Here we look at 10 crystals that contain nickel. The table shows their mean nearest-neighbour distance and density. We calculated these values with LAK, using VASP 6.6.1.

| crystal | mean nearest-neighbour distance (Å) | density (g/cm³) |
|---|---|---|
| Co3Ni2Si10 (I4/mmm) | 2.31 | 4.956 |
| Co3NiSi8 (Pm-3m) | 2.31 | 4.981 |
| MgNiSb (half-Heusler) | 2.64 | 5.976 |
| Ti2TaNi2Si3 (Pm) | 2.42 | 6.923 |
| Ni2Si (P6_3/mmc) | 2.34 | 7.298 |
| TiAl4Ni15 (P4/mmm) | 2.52 | 7.489 |
| InNi2 (P6_3/mmc) | 2.56 | 8.879 |
| LuNiSb (half-Heusler) | 2.73 | 9.415 |
| HfAlNi2 (Heusler) | 2.64 | 9.421 |
| Ni2WMo (Pmm2) | 2.62 | 12.234 |

Which crystal has the highest density? The answer is Ni2WMo, with 12.234 g/cm³. The lowest density is found for Co3Ni2Si10, with 4.956 g/cm³. There is a tendency in the table. Crystals with a higher density generally show a larger mean nearest-neighbour distance. It holds for most crystals, but not necessarily for all. Here is one exception. The density of TiAl4Ni15 is 7.489 g/cm³, and that of MgNiSb is 5.976 g/cm³. So TiAl4Ni15 has the higher density. But the mean nearest-neighbour distance of TiAl4Ni15 is smaller: 2.52 Å, compared with 2.64 Å for MgNiSb.